## Crystals that contain silver: volume per atom and density

The volume per atom and density of 12 crystals that contain silver are shown below. They were computed with SevenNet at the SevenNet-0 level.

```
crystal               volume per atom (Å³)  density (g/cm³)
K2CrAgF6 (Fm-3m)                      16.6             3.53
GaAgSeS (I2_12_12_1)                  23.9             5.01
NiAgPCl (R3m)                         16.4             5.91
Al2CuAg (P3m1)                        15.4             6.08
Ag3NO4 (P-43n)                        13.2             6.30
Al2NiCu2Ag (P4mm)                     13.3             7.21
Zr4CuAg (C2/m)                        20.6             7.21
TaAgO3 (R-3c)                         12.5             8.93
MgAgAuSn (F-43m)                      20.0             9.29
GaAg6Bi (Pmm2)                        19.9             9.65
LuAg2 (I4/mmm)                        20.7            10.44
AgW (CsCl type)                       17.0            14.29
```

These crystals show no clear trend in the volume per atom with the density. To obtain the density, divide the mean atomic mass by the volume per atom. For mass in u and volume in Å³, a factor of 1.6605 converts the result to g/cm³. GaAgSeS has the largest volume per atom in the table (23.9 Å³). The smallest belongs to TaAgO3 (12.5 Å³).